### Results for crystals that contain oxygen: effective electron mass and band gap

Using optB86b-vdW in VASP, we computed the effective electron mass and band gap of 11 crystals that contain oxygen. The table summarizes these results. The geometries come from an earlier relaxation with r2SCAN.

| crystal | structure | electron mass (mₑ) | band gap (eV) |
|---|---|---|---|
| Na2TaO3 | C2/m | 2.025 | 0.70 |
| SrCaTi2O6 | P4/mmm | 0.557 | 1.84 |
| ScIn3O6 | Cm | 0.254 | 1.85 |
| CaTi2PbO6 | P4/mmm | 0.617 | 1.89 |
| SiGe3O8 | P2/m | 0.306 | 2.44 |
| ScGa3O6 | Cm | 0.292 | 2.83 |
| Ga2SiGeO7 | Cm | 0.338 | 2.92 |
| LiSbO3 | R-3 | 0.439 | 3.14 |
| ZrHfO4 | R-3m | 0.894 | 3.46 |
| LaScO3 | P3m1 | 1.061 | 3.51 |
| BPO4 | I-4 | 0.579 | 7.54 |

Among these crystals, the effective electron mass is largest for Na2TaO3 (2.025 mₑ). It is smallest for ScIn3O6 (0.254 mₑ). In this set, the effective electron mass does not follow the band gap in any clear way.